The table below lists 18 crystals that contain tin. For each crystal it gives the Debye temperature and elastic constant C11. All values were calculated with PET-OMat-S in UPET.

| crystal | elastic Debye temperature (K) | C11 (GPa) |
|---|---|---|
| HgSn2Se3 (P-3m1) | 104 | 51.65 |
| CsSnI2Cl (P4/mmm) | 133 | 39.24 |
| SnBi (rock salt) | 140 | 99.51 |
| GeSn4Te4S (R3m) | 150 | 55.48 |
| CsSnCl3 (cubic perovskite) | 169 | 48.10 |
| CuAuSn2 (P-6m2) | 192 | 95.08 |
| ThPtSn (half-Heusler) | 216 | 185.22 |
| CoAuSn2 (P3m1) | 217 | 113.86 |
| CdSnS2 (R-3m) | 240 | 92.08 |
| GeSnO4 (F-43m) | 287 | 101.58 |
| Zr6AlSn (Pm-3) | 295 | 165.24 |
| AlSnAsSe (P4/mmm) | 303 | 110.04 |
| Ru4Ge3Sn (R3) | 336 | 252.52 |
| MnFeCoSn (F-43m) | 394 | 211.90 |
| Sn2PbC3 (P3m1) | 400 | 223.55 |
| Zn2SiSnP4 (I-4) | 411 | 114.19 |
| Sc3SnN (Pm-3m) | 462 | 195.96 |
| Ge5SnN8 (I-4) | 542 | 230.67 |

There is a tendency in the table. Crystals with a higher elastic constant C11 generally show a higher Debye temperature. It holds for most crystals, but not necessarily for all. Here is one exception. The elastic constant C11 of ThPtSn is 185.22 GPa, and that of AlSnAsSe is 110.04 GPa. So ThPtSn has the higher elastic constant C11. But the Debye temperature of ThPtSn is lower: 216 K, compared with 303 K for AlSnAsSe. Compare CoAuSn2 and Zn2SiSnP4. Their elastic constant C11 is almost the same, 113.86 GPa and 114.19 GPa. Their Debye temperature is clearly different, 217 K and 411 K. Which crystal has the highest Debye temperature? The answer is Ge5SnN8, with 542 K. The lowest Debye temperature is found for HgSn2Se3, with 104 K.